Calculated electron affinity, band gap and ionisation energy for sheets that contain sulfur

For 8 sheets that contain sulfur, the table gives the electron affinity, band gap and ionisation energy as calculated with HSE06 in VASP 6.6.1. Relaxation of the structures was done earlier with PBE+D3(BJ), not with the method used here.

| crystal | form | electron affinity (eV) | band gap (eV) | ionisation energy (eV) |
|---|---|---|---|---|
| WS2 | parallel, S over S | 3.7 | 2.283 | 5.936 |
| ZrHf3Se4S4 | 2 layers | 5.0 | 1.271 | 6.282 |
| As2S3 | 2 layers | 3.7 | 2.595 | 6.293 |
| GaInSeS | 2 layers | 4.3 | 2.043 | 6.344 |
| InS | parallel, S over a hollow | 4.4 | 2.223 | 6.592 |
| ZrS2 | 3 layers | 5.1 | 1.775 | 6.902 |
| Zr2PtSnS8 | 2 layers | 5.1 | 1.898 | 6.986 |
| ZrSnS4 | 3 layers | 6.2 | 0.959 | 7.172 |

Crystals with a higher ionisation energy mostly have a larger electron affinity as well. GaInSeS goes against this: its ionisation energy is higher than that of ZrHf3Se4S4 (6.344 eV against 6.282 eV), yet its electron affinity is smaller (4.3 eV against 5.0 eV). Similar ionisation energy does not mean similar electron affinity: ZrHf3Se4S4 and As2S3 have 6.282 eV and 6.293 eV, but 5.0 eV and 3.7 eV. Mean ionisation energy: 6.835 eV for the 4 crystals that contain zirconium, 6.291 eV for the others. Of all entries, ZrSnS4 has the highest ionisation energy (7.172 eV) and WS2 the lowest ionisation energy (5.936 eV).